**Exercise on single layers: ionisation energy and band gap**

We start from 10 single layers. For each of them the table gives the ionisation energy and band gap, calculated at the LDA level with SIESTA. Before the calculations, all structures were relaxed with a different method, PBE+D3(BJ).

```
crystal	ionisation energy (eV)	band gap (eV)
ScAgBr4	6.17	1.233
CdI2O6	6.51	3.204
ZrHf2S6	6.54	1.006
P	5.11	0.725
InS	6.54	1.781
NaLiNb2Br12	6.74	1.367
CrBr2	4.97	0.211
MgZnCl4	8.14	4.995
Sc2Te3	5.42	0.387
SiGe2P3	5.79	1.716
```

The ionisation energy is highest for MgZnCl4, at 8.14 eV, and lowest for CrBr2, at 4.97 eV. Crystals with a higher ionisation energy mostly have a larger band gap as well, although this is a tendency rather than a strict rule.

Compare ZrHf2S6 with SiGe2P3. Although ZrHf2S6 has the higher ionisation energy of the two (6.54 eV against 5.79 eV), its band gap of 1.006 eV is smaller than the 1.716 eV of SiGe2P3. Compare also NaLiNb2Br12 with CdI2O6. With 6.74 eV against 6.51 eV, NaLiNb2Br12 has the higher ionisation energy, while its band gap is smaller: 1.367 eV for NaLiNb2Br12 and 3.204 eV for CdI2O6. With an ionisation energy of 6.51 eV and 6.54 eV, CdI2O6 and ZrHf2S6 are almost alike in this respect. Their band gap is not: 3.204 eV against 1.006 eV.